Calculated elastic constant C33 and bulk modulus for crystals that contain calcium

We calculated elastic constant C33 and bulk modulus for 10 crystals that contain calcium. The method was rigid-ion Morse and the program was LAMMPS. The results are collected in the table below.

| crystal | structure | C33 (GPa) | bulk modulus (GPa) |
|---|---|---|---|
| CaZr2ZnO6 | P4/mmm | 428.68 | 183.3 |
| Ca2ZrTiO6 | P4/mmm | 370.38 | 180.6 |
| CaSc2ZrO6 | R3 | 238.00 | 176.2 |
| Ca2ZrSnO6 | P4/mmm | 378.16 | 171.5 |
| Ba2CaTi3O9 | P-3m1 | 331.77 | 166.3 |
| BaCaSn2O6 | P4/mmm | 286.42 | 155.9 |
| Ba2CaSn3O9 | P-3m1 | 274.66 | 155.0 |
| CaZn5O6 | P31m | 146.88 | 132.6 |
| CaLi2SiO4 | P3_121 | 189.65 | 97.0 |
| CaZnO2 | P3m1 | 169.15 | 92.0 |

Compare the columns for bulk modulus and elastic constant C33. Where the bulk modulus is higher, the elastic constant C33 is mostly higher too. The tendency does not hold everywhere. Take CaSc2ZrO6 and Ba2CaTi3O9. The bulk modulus of CaSc2ZrO6 is 176.2 GPa and that of Ba2CaTi3O9 is 166.3 GPa, so CaSc2ZrO6 has the higher bulk modulus. Even so, the elastic constant C33 of CaSc2ZrO6 is lower than that of Ba2CaTi3O9, 238.00 GPa compared with 331.77 GPa. For the bulk modulus, a mean of 177.9 GPa holds for the 4 crystals that contain zirconium, and a mean of 133.1 GPa for the others. Of all the crystals here, CaZr2ZnO6 has the highest bulk modulus, with 183.3 GPa. The lowest bulk modulus is found for CaZnO2, with 92.0 GPa.